The table lists 13 crystals of space group R-3m that contain bismuth together with their band gap, density and lattice parameter a, calculated with LDA in GPAW.

| crystal | band gap (eV) | density (g/cm³) | a (Å) |
|---|---|---|---|
| Bi2Se3 | 0.000 | 8.0 | 4.10 |
| AgBiO2 | 0.671 | 8.3 | 3.61 |
| TlBiS2 | 0.000 | 7.9 | 4.05 |
| CsBiSe2 | 0.958 | 6.5 | 4.25 |
| NaBiSe2 | 0.986 | 6.4 | 4.13 |
| NaBiF4 | 4.442 | 6.1 | 4.00 |
| AgBiS2 | 0.251 | 7.7 | 3.96 |
| GaBi | 0.000 | 9.4 | 3.40 |
| CsBiS2 | 1.165 | 5.9 | 4.10 |
| Bi | 0.000 | 10.4 | 4.49 |
| TlBiSe2 | 0.000 | 8.6 | 4.20 |
| Al2BiP | 0.000 | 6.1 | 3.68 |
| KBiS2 | 1.360 | 5.1 | 4.05 |

Crystals with a higher density tend to have a smaller band gap. A counterexample is provided by AgBiO2 and Al2BiP. The density is 8.3 g/cm³ for AgBiO2 and 6.1 g/cm³ for Al2BiP, so that of AgBiO2 is higher. The band gap is 0.671 eV for AgBiO2 and 0.000 eV for Al2BiP, so that of AgBiO2 is larger.